# Net spin moments per atom computed for crystals that contain selenium

This table contains calculated values of net spin moments per atom for 9 crystals that contain selenium. The calculations used revTPSS and were carried out in VASP. Structural relaxation was performed separately, with r2SCAN. Unlike the other quantities, the mean atomic mass requires no calculation of the crystal. It is fixed by the formula.

```
crystal             net moment per atom (μB)  mean atomic mass (u)
Mn2TeSe (P4/mmm)                        0.00                 79.11
FeHSeO (Pm)                             0.06                 37.96
CoCu2PbSe4 (I-42m)                      0.30                 88.64
CoCu2SnSe4 (I-42m)                      0.36                 77.58
TiCoCu2Se4 (I-42m)                      0.38                 68.72
La2MnAlSe6 (Fm-3m)                      0.40                 83.36
MnGeSb2TeSe4 (Cm)                       0.56                 90.51
MnSeO4 (Cmcm)                           0.83                 32.98
Mn2Cd4Se3S3 (P3m1)                      0.83                 74.38
```

From these data, no systematic connection between mean atomic mass and net spin moment per atom can be stated. The 5 crystals that contain manganese have a mean net spin moment per atom of 0.52 μB. The others have a mean of 0.28 μB.